Films with (001) faces that contain oxygen: mean nearest-neighbour distance and surface energy

Calculations with PET-OMat-S in UPET gave mean nearest-neighbour distance and surface energy for 9 films with (001) faces that contain oxygen, as tabulated below.

| crystal | crystal structure | film | mean nearest-neighbour distance (Å) | surface energy (J/m²) |
|---|---|---|---|---|
| Li2CO3(001) | C2/c | 5.8 Å | 1.49 | 0.169 |
| ZnP2O6(001) | C2/c | 7.1 Å | 1.57 | 1.007 |
| NaClO4(001) | Cmcm | 10.7 Å | 1.62 | 0.119 |
| Na2SO4(001) | Fddd | 12.3 Å | 1.74 | 0.314 |
| TiGe2O6(001) | C2/c | 7.9 Å | 1.77 | 1.358 |
| VO2(001) | C2/m | 6.2 Å | 1.81 | 0.588 |
| MoO2(001) | P4_2/mnm | 8.0 Å | 1.92 | 1.720 |
| SnO2(001) | rutile | 4.8 Å | 1.99 | 1.917 |
| ZnBi2O6(001) | P4_2/mnm | 19.9 Å | 2.11 | 1.490 |

In most pairs of crystals, the one with the higher surface energy also has the larger mean nearest-neighbour distance. ZnP2O6(001) and Na2SO4(001) run against this tendency. ZnP2O6(001) has the higher surface energy, 1.007 J/m² against 0.314 J/m², yet its mean nearest-neighbour distance is smaller: 1.57 Å against 1.74 Å. Of all entries, SnO2(001) shows the highest surface energy and NaClO4(001) the lowest: 1.917 J/m² against 0.119 J/m².